For 13 crystals of space group R-3, the lattice parameter a and minimum direct gap given here were obtained from PW91 calculations carried out with VASP. The mean atomic mass needs no calculation of the crystal and is obtained from the formula alone.

```
crystal    a (Å)  minimum direct gap (eV)  mean atomic mass (u)
CdPtF6    5.3100                      2.0                  52.7
MgSnO3    5.3242                      2.8                  38.2
MgSiO3    4.7793                      6.0                  20.1
CaPtF6    5.5067                      2.5                  43.6
LiNbF6    5.6018                      5.3                  26.7
CaSnB2O6  4.9115                      4.0                  27.6
MgSnB2O6  4.7618                      3.7                  26.1
C         6.3661                      4.7                  12.0
BaSnB2O6  5.0718                      3.9                  37.4
ZnPtF6    5.1451                      1.9                  46.8
MgTiO3    5.0940                      3.5                  24.0
SnPbB2O6  5.0172                      3.7                  44.4
SrSnB2O6  4.9955                      4.1                  32.4
```

Of all the crystals in the table, MgSiO3 shows the largest minimum direct gap (6.0 eV) and ZnPtF6 the smallest (1.9 eV). There is a general tendency for the minimum direct gap to be smaller in crystals whose mean atomic mass is higher. This is not without exceptions. SrSnB2O6, whose mean atomic mass of 32.4 u is higher than that of MgTiO3 (24.0 u), has a minimum direct gap of 4.1 eV, which is larger than the 3.5 eV of MgTiO3. Among the 3 crystals that contain platinum, the minimum direct gap averages 2.1 eV, whereas the others give a mean of 4.2 eV.